## Density and Young's modulus of crystals of space group Pmc2_1

Here we look at 9 crystals of space group Pmc2_1. Their density and Young's modulus, given in the table, come from calculations with PET-OMat-S carried out in UPET. Unlike the other columns, the mean atomic mass needs no calculation of this kind, since it follows from the formula.

| crystal | density (g/cm³) | mean atomic mass (u) | Young's modulus (GPa) |
|---|---|---|---|
| PdPtGe2 | 11.073 | 111.7 | 124.6 |
| HfPdSi2 | 8.676 | 85.3 | 107.6 |
| FePtB2 | 11.971 | 68.1 | 167.2 |
| ZrPdSi2 | 6.393 | 63.5 | 125.2 |
| Al2SbAs | 3.895 | 62.7 | 81.4 |
| GaAlAs2 | 4.324 | 61.6 | 97.8 |
| TiPdSi2 | 5.843 | 52.6 | 122.6 |
| Fe2CoNiB4 | 7.160 | 34.1 | 366.9 |
| MgCoO2 | 3.900 | 28.8 | 99.9 |

- The Young's modulus is highest for Fe2CoNiB4, at 366.9 GPa, and lowest for Al2SbAs, at 81.4 GPa.
- If we order the crystals by density, the Young's modulus mostly increases along the list, so a higher density tends to come with a higher Young's modulus.
- PdPtGe2 and Fe2CoNiB4 go against this tendency. PdPtGe2 has the higher density (11.073 g/cm³ against 7.160 g/cm³), yet its Young's modulus is lower: 124.6 GPa against 366.9 GPa.
- The series TiPdSi2 122.6 GPa, ZrPdSi2 125.2 GPa, HfPdSi2 107.6 GPa replaces a single element by the next one down its group, yet the Young's modulus rises at some steps and falls at others.